This brief covers 16 crystals of three elements. For each, it gives density of states at the Fermi level and maximum atomic spin moment. The values come from PBE calculations run in VASP.

| crystal | structure | DOS at the Fermi level (states/eV per atom) | max. spin moment of an atom (μB) |
|---|---|---|---|
| WMoSb2 | P-3m1 | 0.464 | 0.314 |
| VWSb2 | P-3m1 | 0.853 | 1.613 |
| NdAgO2 | I4_1/amd | 0.333 | 2.780 |
| IrMoO4 | Cmmm | 0.372 | 0.978 |
| MgCoAu | Amm2 | 0.692 | 1.629 |
| HfVN2 | P-3m1 | 0.470 | 0.964 |
| Mn3CrTe4 | C2/m | 0.464 | 3.943 |
| Mn3FeTe4 | C2/m | 0.773 | 3.888 |
| Co3InN | Pm-3m | 0.527 | 0.954 |
| Mn2AlGa | Pmmm | 0.511 | 2.457 |
| GdMn2Sb2 | P-3m1 | 1.730 | 6.797 |
| Mn4Sb3As | P-6m2 | 0.614 | 3.257 |
| CeB5C | P4mm | 0.688 | 0.209 |
| MnCd3O4 | Pm-3m | 0.113 | 4.466 |
| YMn2Sb2 | P-3m1 | 1.558 | 3.756 |
| VWSe4 | Cmmm | 0.905 | 0.751 |

No crystal here exceeds GdMn2Sb2 in density of states at the Fermi level, at 1.730 states/eV per atom. None falls below MnCd3O4, at 0.113 states/eV per atom. No clear trend links the maximum atomic spin moment to the density of states at the Fermi level here.